Mean nearest-neighbour distance, work function, density of states near the Fermi level and surface energy: results for films with (110) faces that contain silicon

Below are 12 films with (110) faces that contain silicon with their mean nearest-neighbour distance, work function, density of states near the Fermi level and surface energy. We computed them with PBEsol, using the unnamed code.

| crystal | crystal structure | film | mean nearest-neighbour distance (Å) | work function (eV) | DOS within 0.2 eV of the Fermi level (states/eV per atom) | surface energy (J/m²) |
|---|---|---|---|---|---|---|
| WSi2(110) | I4/mmm | 20.4 Å | 2.56 | 4.36 | 0.33 | 2.6 |
| RuSi(110) | CsCl type | 8.2 Å | 2.47 | 5.00 | 0.44 | 1.9 |
| PtIrSiGe(110) | Pmc2_1 | 9.3 Å | 2.41 | 4.71 | 0.45 | 1.6 |
| HfTiSi2Ge2(110) | F222 | 10.7 Å | 2.56 | 4.10 | 0.48 | 2.1 |
| TiWSi2Ge2(110) | F222 | 6.2 Å | 2.50 | 4.44 | 0.58 | 2.1 |
| CoSi2(110) | fluorite | 3.8 Å | 2.26 | 4.85 | 0.62 | 1.9 |
| TiVSi2Ge2(110) | F222 | 10.3 Å | 2.50 | 4.19 | 0.67 | 2.2 |
| ScVSi4(110) | F222 | 6.2 Å | 2.48 | 3.96 | 0.71 | 2.0 |
| LaPt2Si2(110) | P4/nmm | 4.3 Å | 2.51 | 4.01 | 0.72 | 1.5 |
| MnFePdSi(110) | F-43m | 4.1 Å | 2.40 | 4.61 | 0.86 | 1.8 |
| MnCo2Si(110) | Heusler | 3.9 Å | 2.34 | 4.74 | 0.90 | 2.5 |
| Zr3Si(110) | P4_2/n | 7.7 Å | 2.74 | 3.45 | 1.06 | 1.9 |

In mean nearest-neighbour distance, CoSi2(110) sits at the bottom with 2.26 Å. Zr3Si(110) sits at the top with 2.74 Å. Crystals with a larger mean nearest-neighbour distance mostly have a smaller work function. WSi2(110) is an exception. Its mean nearest-neighbour distance is larger than that of ScVSi4(110) (2.56 Å against 2.48 Å), but its work function is larger (4.36 eV against 3.96 eV).